Here we look at 15 crystals that contain oxygen. For each one, SevenNet-0 calculations in SevenNet gave the density, mean nearest-neighbour distance and maximum zone-centre phonon frequency without LO shift shown in the table.

```
crystal         structure  density (g/cm³)  mean nearest-neighbour distance (Å)  max. phonon at Γ, no LO shift (cm⁻¹)
BaO              P6_3/mmc              5.0                                 2.64                                 244.9
ZrHf2NbO8             R3m              8.5                                 2.18                                 556.3
Zr3GeO8              R-3m              6.0                                 2.13                                 576.8
Sr2HfO4            I4/mmm              6.4                                 2.17                                 592.5
LuNiAg2O4            C2/m              7.6                                 2.08                                 604.7
MgHfO3                R-3              7.1                                 2.05                                 626.2
Li7HfO6                R3              3.8                                 1.96                                 640.0
LuSc3Al2Ga2O12         R3              5.4                                 1.96                                 687.4
BaSiCO               P3m1              4.9                                 1.98                                 758.0
Y2ScAlO6            P-6m2              4.4                                 2.03                                 814.5
ZrSiO4               Cmmm              4.8                                 1.85                                 828.3
MoTeO6               P4mm              4.7                                 1.87                                 919.0
Al2Tl2SO3            R-3m              5.6                                 2.21                                 984.3
ZrSi2GeO8           I-4m2              4.6                                 1.71                                1022.2
Sc2P3H3O9          P6_3/m              2.2                                 1.55                                2400.3
```

Start with the extremes: the maximum zone-centre phonon frequency without LO shift is highest for Sc2P3H3O9, at 2400.3 cm⁻¹, and lowest for BaO, at 244.9 cm⁻¹. As a rule, the higher the maximum zone-centre phonon frequency without LO shift, the smaller the mean nearest-neighbour distance, though not without exceptions. Li7HfO6 and Al2Tl2SO3 break the rule: Al2Tl2SO3 has a higher maximum zone-centre phonon frequency without LO shift (984.3 cm⁻¹ against 640.0 cm⁻¹) and still a larger mean nearest-neighbour distance (2.21 Å against 1.96 Å). The 3 crystals that contain scandium have a mean maximum zone-centre phonon frequency without LO shift of 1300.7 cm⁻¹, the others one of 696.1 cm⁻¹.